## Formation energy, density and mean nearest-neighbour distance of crystals that contain niobium

The table lists the formation energy, density and mean nearest-neighbour distance of 6 crystals that contain niobium, as calculated with PBEsol in VASP. No calculation is required for the mean atomic mass, which is determined by the formula.

```
crystal    structure  formation energy (eV/atom)  mean atomic mass (u)  density (g/cm³)  mean nearest-neighbour distance (Å)
TiNbAl5Mo     P4/mmm                     -0.2755                    46             4.95                                 2.76
HfNb3Si4        Pmmn                     -0.4480                    71             7.44                                 2.59
HfTa6NbC4         Cm                     -0.6445                   117            14.01                                 2.18
NbInSn2O6     P4/mmm                     -1.7080                    54             6.62                                 2.14
ZrHf2NbO8       Cmmm                     -3.3018                    56             7.53                                 2.05
HfNb2WO8        Pmmm                     -2.6406                    56             7.97                                 2.01
```

Where the density is higher, the mean atomic mass is, as a rule, higher too. An exception is formed by HfNb2WO8 and HfNb3Si4: the density of HfNb2WO8 (7.97 g/cm³) is higher than that of HfNb3Si4 (7.44 g/cm³), yet its mean atomic mass (56 u) is lower than that of HfNb3Si4 (71 u). That HfNb3Si4 is less dense than HfNb2WO8 in spite of its heavier atoms is due to the space those atoms occupy. The volume per atom is 15.886 Å³, compared with 11.746 Å³ for HfNb2WO8, and since density is the mean atomic mass divided by the volume per atom, this is sufficient to make HfNb3Si4 the less dense crystal. The density ranges from 4.95 g/cm³ for TiNbAl5Mo to 14.01 g/cm³ for HfTa6NbC4.